**Calculated electron affinity, band gap and ionisation energy for a set of sheets that contain platinum**

The table below lists the electron affinity, band gap and ionisation energy of 11 sheets that contain platinum. All values were calculated with PBE in CP2K. Structural relaxation preceded these calculations and was performed with PBE+D3(BJ).

```
crystal,form,electron affinity (eV),band gap (eV),ionisation energy (eV)
PtO2,"turned 180°, O over a deeper O",5.4,1.5,6.9
Hf4PtSe2S8,single layer,5.1,0.9,6.0
PtSnS4,single layer,4.9,1.3,6.2
HfPt2S6,single layer,4.8,1.3,6.2
VPt2Se6,2 layers,4.8,0.2,5.0
PtSnSe4,single layer,4.7,0.9,5.5
PtSn2Se4S2,single layer,4.6,1.1,5.7
PtS2,"parallel, S over S",4.6,1.4,5.9
Pt2SnSe6,2 layers,4.6,0.5,5.1
HfPt2Se6,single layer,4.5,0.8,5.3
PtSe2,"parallel, Se over Se",4.3,0.9,5.2
```

The ionisation energy and the band gap vary largely in the same direction: a higher ionisation energy usually coincides with a larger band gap. Hf4PtSe2S8 and PtSn2Se4S2 do not follow the tendency. The ionisation energy is 6.0 eV for Hf4PtSe2S8 and 5.7 eV for PtSn2Se4S2, so higher for Hf4PtSe2S8, while the band gap of Hf4PtSe2S8 (0.9 eV) is smaller than that of PtSn2Se4S2 (1.1 eV). The highest ionisation energy in the table belongs to PtO2, with 6.9 eV. The lowest ionisation energy is that of VPt2Se6, with 5.0 eV. On average, the ionisation energy is 5.4 eV for the 7 crystals that contain selenium and 6.3 eV for the others.